Listed below are the mean nearest-neighbour distance, ionisation energy, electron affinity and minimum direct gap of 11 films that contain scandium. All values were calculated at the PBEsol level, with the unnamed plane-wave code used throughout.

| crystal | crystal structure | film | mean nearest-neighbour distance (Å) | ionisation energy (eV) | electron affinity (eV) | minimum direct gap (eV) |
|---|---|---|---|---|---|---|
| Sc4AlInN6(010) | C2/m | 14.0 Å | 2.11 | 3.5 | 2.939 | 0.526 |
| Sc3AlN4(010) | C2/m | 7.7 Å | 2.03 | 3.5 | 2.923 | 0.574 |
| YSc2InN4(100) | I-4m2 | 6.9 Å | 2.22 | 3.8 | 2.893 | 0.870 |
| Sc5Al5In10Sb4N16(010) | – | 8 Å, Sb at the surface | 2.06 | 5.3 | 4.430 | 0.920 |
| Sc5Al5In10As4N16(010) | – | 8 Å, As at the surface | 2.03 | 5.5 | 4.471 | 1.074 |
| ScAlGaN3(11-20) | P3m1 | 8.1 Å | 1.90 | 4.6 | 2.748 | 1.847 |
| ScInS2(11-20) | P6_3/mmc | 3.7 Å | 2.56 | 5.4 | 3.485 | 1.909 |
| ScAl2B3N6(11-20) | – | 8 Å, Sc at the surface | 1.61 | 3.2 | 1.288 | 1.917 |
| ScAlN2(010) | Pna2_1 | 10.3 Å | 1.90 | 4.4 | 2.035 | 2.406 |
| MgSc2GeO6(010) | P2_1/c | 8.0 Å | 1.91 | 6.3 | 3.311 | 3.018 |
| ScTaO4(010) | P2/c | 11.3 Å | 1.93 | 7.0 | 3.022 | 4.056 |

The largest electron affinity in the table is found for Sc5Al5In10As4N16(010) (4.471 eV), and the smallest for ScAl2B3N6(11-20) (1.288 eV). Crystals with a higher ionisation energy tend to have a larger electron affinity as well. ScAlGaN3(11-20) goes against this: its ionisation energy is higher than that of Sc4AlInN6(010) (4.6 eV against 3.5 eV), yet its electron affinity is smaller (2.748 eV against 2.939 eV). A mean electron affinity of 3.644 eV is obtained for the 5 crystals that contain indium, compared with 2.554 eV for the rest.